Calculated minimum direct gap, volume per atom and effective hole mass of crystals that contain scandium

The table below gives the minimum direct gap, volume per atom and effective hole mass of 8 crystals that contain scandium. All values were calculated with SCAN in VASP 6.6.1.

| crystal | structure | minimum direct gap (eV) | volume per atom (Å³) | hole mass (mₑ) |
|---|---|---|---|---|
| ScNbO4 | Cmmm | 2.7 | 11.83 | 2.023 |
| ScBN2 | P-4m2 | 1.0 | 9.70 | 1.307 |
| KScSiO4 | P6_3 | 4.8 | 16.57 | 2.750 |
| KScZr2O6 | Amm2 | 4.2 | 14.04 | 1.800 |
| Sc2AlInO6 | P-6m2 | 3.2 | 11.68 | 1.409 |
| ScAl2Ga2N5 | R3m | 3.0 | 11.57 | 0.688 |
| Y2Sc5GaN8 | C222 | 0.7 | 12.07 | 0.375 |
| ScIn5N6 | P31m | 0.9 | 15.40 | 0.410 |

The minimum direct gap ranges from 0.7 eV for Y2Sc5GaN8 to 4.8 eV for KScSiO4. Crystals with a larger minimum direct gap mostly have a larger effective hole mass as well. Compare Sc2AlInO6 with ScNbO4. The minimum direct gap of Sc2AlInO6 is larger (3.2 eV against 2.7 eV), while its effective hole mass is smaller (1.409 mₑ against 2.023 mₑ), contrary to the tendency.